This file holds minimum direct gap and effective electron mass for 9 crystals of three elements. The values come from HISS calculations run in the unnamed plane-wave code. Structure relaxation was done with HSE06 prior to the calculations listed here. Mean atomic mass comes from the chemical formula, not from the calculations.

| crystal | structure | mean atomic mass (u) | minimum direct gap (eV) | electron mass (mₑ) |
|---|---|---|---|---|
| BiFeO3 | R3c | 62.6 | 4.3 | 1.636 |
| Ba3MoO6 | C2/m | 60.4 | 4.4 | 0.801 |
| SrB2C2 | I4/mcm | 26.7 | 1.9 | 0.702 |
| SrGeF6 | Fm-3m | 34.3 | 9.9 | 0.615 |
| Ca2Ge3O8 | C2/m | 32.8 | 6.5 | 0.398 |
| Ba2HfSe4 | I4/mmm | 109.9 | 1.7 | 0.247 |
| MgHgTe2 | I-42d | 120.0 | 1.9 | 0.136 |
| In4AsP3 | P3m1 | 78.4 | 1.4 | 0.084 |
| In2GeTe | I-42d | 107.5 | 0.7 | 0.037 |

The largest effective electron mass belongs to BiFeO3 (1.636 mₑ). The smallest effective electron mass belongs to In2GeTe (0.037 mₑ). In most cases, the minimum direct gap is larger where the effective electron mass is larger. This is a tendency, not a rule.

The trend does not hold for BiFeO3 and SrGeF6. Effective electron mass: 1.636 mₑ for BiFeO3, 0.615 mₑ for SrGeF6. Minimum direct gap: 4.3 eV for BiFeO3, 9.9 eV for SrGeF6. So BiFeO3 has the larger effective electron mass, but its minimum direct gap is smaller. For the 3 crystals that contain oxygen, the effective electron mass averages 0.945 mₑ. For the remaining crystals it averages 0.303 mₑ.